Calculations with PBE+D3(BJ) in Quantum ESPRESSO 7.5 gave the effective hole mass, minimum direct gap and effective electron mass of 10 crystals that contain sulfur. The table below shows the results. The mean atomic mass was not computed in the calculations. It is derived from the formula.

| crystal | structure | mean atomic mass (u) | hole mass (mₑ) | minimum direct gap (eV) | electron mass (mₑ) |
|---|---|---|---|---|---|
| CuH4C5SN3 | P2_1 | 14.41 | 1.438 | 1.25 | 6.22 |
| MgS | rock salt | 28.18 | 0.500 | 3.95 | 0.35 |
| ZnPS3 | C2/m | 38.51 | 0.629 | 2.39 | 0.29 |
| GeSn3S8 | P2/m | 57.10 | 0.772 | 1.00 | 0.51 |
| Zn5Se3S2 | I-4m2 | 62.79 | 0.284 | 1.56 | 0.13 |
| Sb2S3 | P-3m1 | 67.94 | 0.611 | 0.35 | 0.21 |
| Sn3Se4S2 | R3 | 81.79 | 0.585 | 0.85 | 0.29 |
| In8Se5S3 | Cm | 88.10 | 0.153 | 0.46 | 0.09 |
| In3Se2S | Cm | 89.08 | 0.154 | 0.45 | 0.09 |
| In8TeSe6S | R3m | 97.00 | 0.122 | 0.32 | 0.07 |

Crystals with a higher mean atomic mass mostly have a smaller minimum direct gap. ZnPS3 and CuH4C5SN3 are an exception. ZnPS3 has the higher mean atomic mass (38.51 u against 14.41 u). Yet its minimum direct gap is larger, at 2.39 eV against 1.25 eV. In8Se5S3 and Sb2S3 likewise depart from the pattern. Although In8Se5S3 has a higher mean atomic mass (88.10 u versus 67.94 u), its minimum direct gap is larger (0.46 eV versus 0.35 eV). The mean minimum direct gap is 0.41 eV for the 3 crystals that contain indium. It is 1.62 eV for the rest. The smallest minimum direct gap is found for In8TeSe6S, with 0.32 eV. The largest is found for MgS, with 3.95 eV.